**Band gaps of selected crystals that contain oxygen**

For 11 crystals that contain oxygen I calculated band gaps with PBEsol. The runs were done in Quantum ESPRESSO, and the results are in the table. Structures were not relaxed at this level but taken from a PBE relaxation. Mean atomic mass comes from the formula alone, not from the calculations.

| crystal | mean atomic mass (u) | band gap (eV) |
|---|---|---|
| Ta3WO8 (Cmmm) | 71 | 0.0 |
| BaSrHfNbO6 (F-43m) | 59 | 0.0 |
| W2MoO9 (Cmmm) | 51 | 0.3 |
| WMoO6 (P4/n) | 47 | 0.5 |
| HfSn3O8 (I-42m) | 55 | 1.5 |
| NbPb2BiO6 (Amm2) | 81 | 1.9 |
| AlIn2BO6 (R32) | 36 | 2.0 |
| Sr2ZrTiO6 (P4mm) | 41 | 2.5 |
| ScTaO4 (P-4m2) | 48 | 2.6 |
| TiO2 (Pnma) | 27 | 2.9 |
| SiGeO4 (P321) | 27 | 3.6 |

Splitting the table, the 3 crystals that contain tungsten average 0.3 eV in band gap, against 2.1 eV for all others. Sorting by mean atomic mass roughly reverses the order by band gap, with a higher mean atomic mass usually meaning a smaller band gap. The tendency breaks for NbPb2BiO6 and W2MoO9. Although the mean atomic mass of NbPb2BiO6 (81 u) is higher than that of W2MoO9 (51 u), the band gap of NbPb2BiO6 (1.9 eV) is larger than that of W2MoO9 (0.3 eV). A further exception is ScTaO4 against AlIn2BO6. ScTaO4 has 48 u for mean atomic mass and AlIn2BO6 has 36 u, so ScTaO4 has the higher mean atomic mass, while the band gap of ScTaO4 (2.6 eV) is larger than that of AlIn2BO6 (2.0 eV).